Calculated distance to the site's neighbours, change in volume per atom and density of states near the Fermi level of point defects in crystals that contain germanium

For 10 point defects in crystals that contain germanium we calculated the distance to the site's neighbours, change in volume per atom and density of states near the Fermi level with PBE+D3(BJ), running CP2K, and the results are summarised below.

| crystal | crystal structure | defect | mean distance to neighbours (Å) | change in volume (%) | DOS within 0.4 eV of the Fermi level (states/eV per atom) |
|---|---|---|---|---|---|
| Ge | diamond | C-doped, cell of 32 atoms | 2.0995 | −3.683 | 0.05 |
| Si2GeC | Cm | 12.5% N | 2.0657 | 0.438 | 0.12 |
| Si2Ge3C | P3m1 | Sb-doped, cell of 24 atoms | 2.5755 | 3.352 | 0.14 |
| SiGeSn2 | Pmm2 | 25% Sb | 2.7671 | 3.724 | 0.17 |
| Si3GeC2 | P3m1 | Sb-doped, cell of 24 atoms | 2.2313 | 1.979 | 0.18 |
| Si2Ge2C | R3m | 25% Ga | 2.0013 | 0.854 | 0.19 |
| GeSn | R-3m | 25% P | 2.5620 | −0.846 | 0.21 |
| Si5Ge2C3 | I-4m2 | 16.7% N | 1.9463 | 0.637 | 0.22 |
| Si3Ge4Sn3C2 | Pmm2 | 25% As | 2.5412 | 0.853 | 0.26 |
| Sr2Al2GaGe | Pmm2 | Zn-doped, cell of 24 atoms | 2.4799 | 0.051 | 0.41 |

At the top end, Zn-doped Sr2Al2GaGe reaches a density of states near the Fermi level of 0.41 states/eV per atom, and at the bottom end C-doped Ge has 0.05 states/eV per atom. The change in volume per atom and the density of states near the Fermi level do not appear to be related here in any clear way.